## Band gaps in crystals that contain phosphorus

Listed are 9 crystals that contain phosphorus with their band gaps, as calculated with MS2 in GPAW. Structures had previously been relaxed with rev-vdW-DF2. Mean atomic mass is fixed by the formula and needs no calculation.

| crystal | structure | mean atomic mass (u) | band gap (eV) |
|---|---|---|---|
| Ga2PI | P3m1 | 74.3 | 0.00 |
| Ga2PCl | P3m1 | 51.5 | 0.00 |
| Ga2PBr | P3m1 | 62.6 | 0.00 |
| TiWP2I2 | P-6m2 | 91.2 | 0.00 |
| In2PCl | P-6m2 | 74.0 | 0.71 |
| Ga2PCl | P-6m2 | 51.5 | 0.98 |
| AlB3PN3 | Imm2 | 16.6 | 1.47 |
| MnPS3 | C2/m | 36.4 | 1.61 |
| NiPS3 | C2/m | 37.2 | 1.69 |

The mean atomic mass of Ga2PI (74.3 u) is close to that of In2PCl (74.0 u), while the band gap is 0.00 eV and 0.71 eV respectively. The band gap broadly runs against the mean atomic mass: crystals whose mean atomic mass is higher mostly have a smaller band gap. The tendency does not hold for In2PCl and Ga2PCl (P3m1): the mean atomic mass of In2PCl is higher (74.0 u against 51.5 u), while its band gap is larger (0.71 eV against 0.00 eV).